The table below lists the elastic constant C12, basal-plane product of resistivity and mean free path and c-axis Drude plasma energy of 10 crystals of space group R3m, which I calculated with r2SCAN in the unnamed code.

| crystal | C12 (GPa) | basal-plane product of resistivity and mean free path (×10⁻¹⁶ Ω m²) | c-axis Drude plasma energy (eV) |
|---|---|---|---|
| TaVMoC2 | 130 | 8.507 | 6.231 |
| WMoC | 184 | 7.538 | 5.347 |
| TiMoN | 129 | 11.347 | 4.380 |
| TiVMoC2 | 106 | 14.291 | 4.286 |
| ZrVWC2 | 108 | 15.750 | 4.255 |
| TiNbMoC2 | 100 | 14.953 | 4.194 |
| ZrNbMoC2 | 104 | 17.394 | 3.860 |
| HfVMoC2 | 112 | 16.659 | 3.801 |
| TaSiC2 | 117 | 16.993 | 3.725 |
| WMoGe | 138 | 13.600 | 3.371 |

- The lowest elastic constant C12 in this set is that of TiNbMoC2 (100 GPa), and the highest is that of WMoC (184 GPa).
- There is a general tendency for the basal-plane product of resistivity and mean free path to be smaller when the elastic constant C12 is higher.
- For TaSiC2 and TiVMoC2, the trend is reversed: TaSiC2 has the higher elastic constant C12 of the two (117 GPa and 106 GPa), but the basal-plane product of resistivity and mean free path of TaSiC2 (16.993 ×10⁻¹⁶ Ω m²) is larger than that of TiVMoC2 (14.291 ×10⁻¹⁶ Ω m²).
- The 3 crystals that contain tungsten have a mean elastic constant C12 of 143 GPa, compared with 114 GPa for the others.

I should add that these results say nothing about whether each crystal can actually be made. Some have not been made and exist only on paper.